Calculations with PBEsol+DMFT, carried out in w2dynamics, provide the maximum lasting d-shell moment, Sommerfeld coefficient and maximum instantaneous d-shell moment of the 13 crystals of four elements listed in the table below. The calculations were performed on crystal structures that had first been relaxed with r2SCAN. The DMFT results are for the paramagnetic state at 600 K. Unlike the other columns, the mean atomic mass is not calculated but is determined by the formula alone.

| crystal | mean atomic mass (u) | max. lasting moment of a d shell (μB) | Sommerfeld coefficient γ (mJ/(K²·mol of atoms)) | max. instantaneous moment of a d shell (μB) |
|---|---|---|---|---|
| HfTaNbRu3 (P4mm) | 125.9 | 0.17 | 2.5 | 1.74 |
| NaLuRhSb (P-43m) | 105.7 | 0.06 | 0.8 | 1.13 |
| Ti2Pd3WGe3 (Amm2) | 90.7 | 0.29 | 2.0 | 1.66 |
| TiAlWMo (P4mm) | 88.7 | 0.11 | 1.5 | 1.75 |
| Ta4Cr3RuN4 (I4mm) | 86.4 | 0.30 | 1.1 | 1.94 |
| Ti2CoRuSb2 (R3m) | 83.2 | 0.23 | 2.6 | 1.62 |
| ZrHfRuN3 (P3m1) | 68.8 | 0.04 | 0.8 | 1.29 |
| ZrNbWC3 (P3m1) | 67.3 | 0.00 | 0.9 | 1.65 |
| Nb4AlSiN2 (P-6m2) | 56.8 | 0.09 | 0.8 | 1.69 |
| Ti2NbSi4Ge2 (C222) | 49.6 | 0.07 | 0.8 | 1.72 |
| Zr2V2SeS7 (Cm) | 49.0 | 0.97 | 5.3 | 1.93 |
| Ti2CoNi2Si4 (P3m1) | 42.7 | 0.07 | 0.8 | 1.61 |
| K2ZrRuO6 (Fm-3m) | 36.6 | 1.09 | 3.1 | 1.97 |

The 3 crystals that contain silicon have a mean Sommerfeld coefficient of 0.8 mJ/(K²·mol of atoms), against 2.1 mJ/(K²·mol of atoms) for the remaining crystals. On the whole, the Sommerfeld coefficient is larger where the maximum lasting d-shell moment is larger. Ta4Cr3RuN4 departs from this tendency: its maximum lasting d-shell moment is larger than that of HfTaNbRu3 (0.30 μB against 0.17 μB), yet its Sommerfeld coefficient is smaller (1.1 mJ/(K²·mol of atoms) against 2.5 mJ/(K²·mol of atoms)). The same irregularity appears for Nb4AlSiN2 relative to ZrNbWC3. Here Nb4AlSiN2 has the larger maximum lasting d-shell moment of the two, with 0.09 μB against 0.00 μB, and yet its Sommerfeld coefficient is smaller, amounting to 0.8 mJ/(K²·mol of atoms) as against 0.9 mJ/(K²·mol of atoms) for ZrNbWC3. The present calculations say nothing about whether each crystal can be synthesised, and certain of them exist only on paper.